# Crystals of two elements: volumes per atom

For 11 crystals of two elements, the volumes per atom were calculated with SevenNet-l3i5 in SevenNet, and the results are collected below. Only the mean atomic mass is not a calculated result. It is obtained from the formula.

```
crystal,structure,mean atomic mass (u),volume per atom (Å³)
AlN,P6_3/mmc,20,9.87
Fe3Co2,P4/mmm,57,11.69
Ta2Se5,Cmmm,108,28.79
TiO,Pm-3m,32,11.38
AlCu3,Fm-3m,54,12.41
BeO,rock salt,13,6.07
Zr3O,R-3c,72,18.20
IrRu,R-3m,147,14.25
Ge5C,P2/m,63,19.36
ReW,CsCl type,185,15.50
IrMo,WC type,144,15.08
```

The volume per atom ranges from 6.07 Å³ for BeO up to 28.79 Å³ for Ta2Se5. On the whole, the mean atomic mass is higher where the volume per atom is larger, although the rule is not strict. Not every pair fits, however. Compared with IrRu, Ge5C has the larger volume per atom, 19.36 Å³ against 14.25 Å³, and still its mean atomic mass of 63 u is lower than the 147 u of IrRu. The same departure appears when Ta2Se5 is set against ReW, since Ta2Se5 has the larger volume per atom of the two (28.79 Å³ versus 15.50 Å³) while its mean atomic mass is lower, at 108 u as opposed to 185 u.